Films with (010) faces compared by density of states near the Fermi level and work function

We calculated the density of states near the Fermi level and work function for 13 films with (010) faces, using PBE in CP2K, and collected the results in the table that follows. The starting point is a set of structures relaxed with PBEsol, a different method from the one behind these results.

```
crystal          crystal structure                     film  DOS within 0.2 eV of the Fermi level (states/eV per atom)  work function (eV)
Ru2P(010)                     Pnma                    5.8 Å                                                      1.139                4.99
NiSi(010)                     Pmmn                    8.2 Å                                                      0.296                4.97
NiPtSi2(010)                Pmc2_1                    5.8 Å                                                      0.631                4.84
NiPtGe2(010)                P2_1/c                   11.9 Å                                                      0.352                4.70
CoTe2(010)                    Pnnm                   18.6 Å                                                      0.601                4.65
Ta2NbMo3(010)                    –  14 Å, Nb at the surface                                                      0.749                4.56
AgMo(010)                   P2_1/m                   12.3 Å                                                      0.712                4.49
Ti2NiPtSi2(010)             P2_1/m                    3.7 Å                                                      0.740                4.45
Ta2VC3(010)                   C2/c                    9.3 Å                                                      0.415                4.21
TaNbC2(010)                   R-3m                    4.7 Å                                                      0.570                4.15
InSn(010)                     C2/m                    8.5 Å                                                      0.615                3.94
ScCu(010)                     Cmcm                   14.8 Å                                                      0.893                3.43
LuScPt3Si2(010)                  –   9 Å, Lu at the surface                                                      0.468                3.36
```

If you try to line up the densities of states near the Fermi level against the work functions, no clear pattern comes out for these crystals. Of all the crystals here, the density of states near the Fermi level is highest for Ru2P(010) (1.139 states/eV per atom) and lowest for NiSi(010) (0.296 states/eV per atom).